Crystals that contain tellurium, calculated volume per atom, bulk modulus and Young's modulus

10 crystals that contain tellurium. Columns: volume per atom, bulk modulus and Young's modulus. Values calculated with SevenNet-0, run in SevenNet.

```
crystal	structure	volume per atom (Å³)	bulk modulus (GPa)	Young's modulus (GPa)
Al2TeSeS	Cc	28.27	20	33.0
LiScTe2	R3m	34.10	20	17.0
Na2Ag2TeSe	P4mm	24.38	29	26.6
NaLiZn3Te4	P-43m	28.48	31	33.7
MgAg2SiTe4	Aem2	32.32	35	21.9
Na2Zn3Te4	P-43m	30.77	38	27.6
Sc2GeTe4	Cccm	29.83	39	47.4
BeTe	zinc blende	22.75	57	44.9
WPb2TeO8	I-4	15.80	66	50.5
Sr2TeO5	C2/c	14.79	89	118.9
```

Crystals with a higher bulk modulus mostly have a higher Young's modulus as well. Counterexample: bulk modulus of MgAg2SiTe4 is higher than that of Al2TeSeS (35 GPa, 20 GPa), yet the Young's modulus of MgAg2SiTe4 is lower (21.9 GPa, 33.0 GPa). Na2Zn3Te4 and NaLiZn3Te4 also go against the trend: Na2Zn3Te4 has the higher bulk modulus (38 GPa vs. 31 GPa), but its Young's modulus is lower (27.6 GPa vs. 33.7 GPa).